The following table gives calculated values of substitution energy and change in volume per atom for 15 point defects in crystals that contain phosphorus. All values were obtained with PET-OMat-S in UPET.

| crystal | crystal structure | defect | substitution energy (eV) | change in volume (%) |
|---|---|---|---|---|
| In2AsP | P3m1 | Cd-doped, cell of 36 atoms | 0.49 | −0.164 |
| CdGeP2 | I-42d | S-doped, cell of 32 atoms | −0.15 | 0.520 |
| Ga2In6As7P | Pm | Te-doped, cell of 32 atoms | −0.04 | 1.910 |
| Al2In2SbP3 | Pm | As-doped, cell of 32 atoms | 0.10 | 0.758 |
| AlIn4P5 | R3m | Pb-doped, cell of 30 atoms | 1.32 | 1.147 |
| B3PN2 | P3m1 | Ge-doped, cell of 24 atoms | 2.21 | 0.530 |
| Li3PO4 | Pmn2_1 | Si-doped, cell of 32 atoms | 1.74 | 1.310 |
| In4SbAsP2 | Cm | Sn-doped, cell of 32 atoms | 0.71 | −0.040 |
| Al3In5As4P4 | Cm | Cd-doped, cell of 32 atoms | 0.59 | −0.162 |
| Ga2InBP4 | P3m1 | Sn-doped, cell of 32 atoms | 0.21 | 0.070 |
| Ga2In5P7 | Imm2 | Pb-doped, cell of 28 atoms | 1.30 | 1.366 |
| Ga2PN | P3m1 | S-doped, cell of 36 atoms | −1.18 | 3.482 |
| NiMoP | P-62m | Cu-doped, cell of 27 atoms | 1.07 | 0.428 |
| TaNb2P3 | P-6m2 | Mn-doped, cell of 24 atoms | 1.77 | −1.542 |
| TaNbP2 | Imm2 | S-doped, +0.5% biaxial strain in the (010) plane, cell of 36 atoms | −0.14 | −0.159 |

At the extremes of the table are S-doped Ga2PN, whose change in volume per atom of 3.482 % is the largest change in volume per atom listed, and Mn-doped TaNb2P3, whose change in volume per atom of −1.542 % is the smallest change in volume per atom. The table offers no clear connection between the change in volume per atom of a crystal and its substitution energy. S-doped CdGeP2 and Ge-doped B3PN2 have nearly the same change in volume per atom, 0.520 % and 0.530 %, yet clearly different values of substitution energy, −0.15 eV and 2.21 eV. All defects are taken to be neutral. Their energies are given for atoms exchanged with the pure elements.